Crystals of space group Pm and their effective electron mass and band gap

We report the effective electron mass and band gap of 13 crystals of space group Pm. The values were obtained from mBJ calculations in VASP 6.6.1. All structures were first relaxed with PBEsol, a method other than the one used here. The column for mean atomic mass is derived from the formula, not from the calculations.

| crystal | electron mass (mₑ) | mean atomic mass (u) | band gap (eV) |
|---|---|---|---|
| Cd4TeSeS2 | 0.21 | 90.0 | 1.586 |
| Ga2In2SbAs3 | 0.05 | 89.5 | 0.303 |
| AlGa2InSb2As2 | 0.12 | 84.3 | 0.693 |
| ZnCd3Se2S2 | 0.22 | 78.1 | 2.155 |
| Al5GaSb3As3 | 0.18 | 66.2 | 1.265 |
| ZnSnS2 | 0.38 | 62.1 | 1.187 |
| Al5GaSbAs5 | 0.18 | 58.4 | 1.508 |
| Ag2H2SeO | 0.29 | 52.1 | 1.008 |
| Mg3Zn3W2N8 | 1.93 | 46.8 | 3.771 |
| ScAl4Ga2InO12 | 0.48 | 30.0 | 4.853 |
| Al3InO6 | 0.72 | 29.2 | 3.899 |
| YScAl4N6 | 0.45 | 27.2 | 2.256 |
| Si8GeSnC10 | 0.37 | 26.8 | 1.835 |

ScAl4Ga2InO12 shows the largest band gap, 4.853 eV. At the other end, Ga2In2SbAs3 has the smallest band gap, 0.303 eV. A larger effective electron mass generally goes with a larger band gap, although not in every case. A departure from this pattern appears for ZnSnS2 and Cd4TeSeS2. The effective electron mass is larger for ZnSnS2 (0.38 mₑ) than for Cd4TeSeS2 (0.21 mₑ), yet the band gap is smaller for ZnSnS2 (1.187 eV) than for Cd4TeSeS2 (1.586 eV). A further exception is found for Ag2H2SeO relative to Al5GaSbAs5. Its effective electron mass of 0.29 mₑ is larger than the value of 0.18 mₑ for Al5GaSbAs5. Its band gap, however, is smaller, at 1.008 eV compared with 1.508 eV.